# Computed Fermi velocities of crystals of the NiAs type

The following table summarizes calculated Fermi velocities for 8 crystals of the NiAs type. The calculations employed r2SCAN as implemented in VASP 6.6.1. Structural relaxation preceded the present calculations and was carried out with PBEsol. The mean atomic mass listed in the table is derived from the composition rather than from the calculations.

```
crystal	mean Fermi velocity (×10⁵ m/s)	mean atomic mass (u)
TiS	2.699	40.0
MnN	3.601	34.5
MnP	3.642	43.0
TiSi	3.976	38.0
LuSe	4.427	127.0
MnAs	4.826	64.9
ZrSi	4.868	59.7
AgSb	8.229	114.8
```

With some exceptions, the crystals with a higher mean atomic mass also show a higher Fermi velocity. One departure from the trend concerns LuSe and ZrSi: the mean atomic mass of LuSe is higher (127.0 u versus 59.7 u), yet its Fermi velocity (4.427 ×10⁵ m/s) is lower than that of ZrSi (4.868 ×10⁵ m/s). Substitution down a single group, as in MnN 3.601 ×10⁵ m/s, MnP 3.642 ×10⁵ m/s, MnAs 4.826 ×10⁵ m/s, raises the Fermi velocity at each step. Of all entries, AgSb shows the highest Fermi velocity, 8.229 ×10⁵ m/s, whereas the Fermi velocity of TiS, 2.699 ×10⁵ m/s, is the lowest.